## Scandium vacancies: maximum shift of a host atom, outward shift of the neighbours and defect formation energy

For 11 scandium vacancies, the table gives the maximum shift of a host atom, outward shift of the neighbours and defect formation energy, as calculated with SevenNet-l3i5 in SevenNet.

```
crystal,crystal structure,defect,max. shift of a host atom (Å),mean outward shift of neighbours (Å),defect formation energy (eV)
ScNiSb,half-Heusler,"Sc vacancy, cell of 23 atoms",0.0,-0.012,3.7
Sc3Al2InN6,P3m1,"Sc vacancy (site 3 of 3), cell of 47 atoms",0.1,0.114,7.6
Sc3Al2N5,R-3m,"Sc vacancy (site 1 of 2), cell of 39 atoms",0.1,0.115,7.4
Sc3ZrN4,Pm-3m,"Sc vacancy, cell of 31 atoms",0.1,0.111,5.2
Sc6InN7,C2/m,"Sc vacancy (site 1 of 3), cell of 27 atoms",0.2,0.156,7.6
Sc5InN6,P-3m1,"Sc vacancy (site 1 of 3), cell of 35 atoms",0.2,0.157,7.6
MgSc7,P-6m2,"Sc vacancy (site 2 of 3), cell of 23 atoms",0.2,-0.043,1.7
Sc7AlN8,C2/m,"Sc vacancy (site 1 of 4), cell of 31 atoms",0.2,0.138,8.1
ScInO3,R-3,"Sc vacancy, cell of 39 atoms",0.2,0.201,12.1
LaSc2S4I,P4/mmm,"Sc vacancy, cell of 31 atoms",0.2,0.185,5.9
ScTaO4,Cmmm,"Sc vacancy, cell of 23 atoms",0.6,0.169,13.5
```

In most cases, the crystal with the higher defect formation energy also has the larger outward shift of the neighbours. This does not hold for the Sc vacancy in Sc7AlN8 and the Sc vacancy in LaSc2S4I. The defect formation energy of the Sc vacancy in Sc7AlN8, 8.1 eV, exceeds the 5.9 eV of the Sc vacancy in LaSc2S4I, but the outward shift of the neighbours of the Sc vacancy in Sc7AlN8 is smaller: 0.138 Å against 0.185 Å. Outward shift of the neighbours: maximum 0.201 Å (the Sc vacancy in ScInO3), minimum -0.043 Å (the Sc vacancy in MgSc7). Defect energies are given for neutral defects, with atoms exchanged with the pure elements.